Table of maximum gap near the Fermi level and maximum shift of a host atom for point defects in crystals that contain indium

PBEsol calculations in the unnamed plane-wave code gave the maximum gap near the Fermi level and maximum shift of a host atom listed here for 9 point defects in crystals that contain indium.

```json
[
  {"crystal": "AlGa10InAs2P10", "crystal structure": "P1", "defect": "P interstitial, cell of 25 atoms", "max. gap near the Fermi level (eV)": 0.321, "max. shift of a host atom (Å)": 0.744},
  {"crystal": "InAgS2", "crystal structure": "Fdd2", "defect": "In interstitial, −1% biaxial strain in the (110) plane, cell of 33 atoms", "max. gap near the Fermi level (eV)": 0.507, "max. shift of a host atom (Å)": 1.983},
  {"crystal": "In2O3", "crystal structure": "Pbca", "defect": "O interstitial, cell of 41 atoms", "max. gap near the Fermi level (eV)": 0.549, "max. shift of a host atom (Å)": 0.673},
  {"crystal": "In2CdO4", "crystal structure": "spinel", "defect": "Zn interstitial, cell of 29 atoms", "max. gap near the Fermi level (eV)": 0.565, "max. shift of a host atom (Å)": 1.509},
  {"crystal": "Ba3In2SeO5", "crystal structure": "P4/mmm", "defect": "Cu interstitial, cell of 34 atoms", "max. gap near the Fermi level (eV)": 0.593, "max. shift of a host atom (Å)": 0.638},
  {"crystal": "Ga2InP3", "crystal structure": "P6_3mc", "defect": "In-on-Ga antisite (site 2 of 2), cell of 36 atoms", "max. gap near the Fermi level (eV)": 0.859, "max. shift of a host atom (Å)": 0.143},
  {"crystal": "ScInN2", "crystal structure": "R-3m", "defect": "N vacancy, +1.6% biaxial strain in the (0001) plane, cell of 27 atoms", "max. gap near the Fermi level (eV)": 1.496, "max. shift of a host atom (Å)": 0.135},
  {"crystal": "AlGaIn2O6", "crystal structure": "P-6m2", "defect": "Li interstitial, cell of 31 atoms", "max. gap near the Fermi level (eV)": 1.683, "max. shift of a host atom (Å)": 0.146},
  {"crystal": "YAlIn2O6", "crystal structure": "R3", "defect": "H interstitial, cell of 41 atoms", "max. gap near the Fermi level (eV)": 2.384, "max. shift of a host atom (Å)": 0.216}
]
```

On the whole, the maximum shift of a host atom is smaller where the maximum gap near the Fermi level is larger. The H interstitial in YAlIn2O6 and the In-on-Ga antisite in Ga2InP3 are an exception. With 2.384 eV against 0.859 eV, the H interstitial in YAlIn2O6 has the larger maximum gap near the Fermi level, yet its maximum shift of a host atom of 0.216 Å is larger than the 0.143 Å of the In-on-Ga antisite in Ga2InP3. The maximum shift of a host atom ranges from 0.135 Å for the N vacancy in ScInN2 to 1.983 Å for the In interstitial in InAgS2.